This table contains calculated values of the maximum atomic spin moment and volume per atom for 7 crystals that contain nickel. The calculations were made with PBE in VASP 6.6.1.

```
crystal     structure  max. spin moment of an atom (μB)  volume per atom (Å³)
TaNiSi           Pnma                               0.0                  13.5
Zr9Cr4Ni     P6_3/mmc                               0.3                  18.8
Co3Ni3RuGe         R3                               1.4                  12.0
CrNi3Ge2         Pnma                               2.8                  12.7
FeNiPt           I4mm                               3.0                  13.0
MnFeNi9Pd        P4mm                               3.4                  11.5
MnNi9Pt2       P4/mmm                               3.4                  12.0
```

A tendency is seen for the maximum atomic spin moment to be smaller in crystals whose volume per atom is larger. An exception is FeNiPt: its volume per atom is larger than that of Co3Ni3RuGe (13.0 Å³ against 12.0 Å³), yet its maximum atomic spin moment is larger (3.0 μB against 1.4 μB). Volumes from PBE are usually slightly larger than measured ones, and densities are correspondingly slightly too low.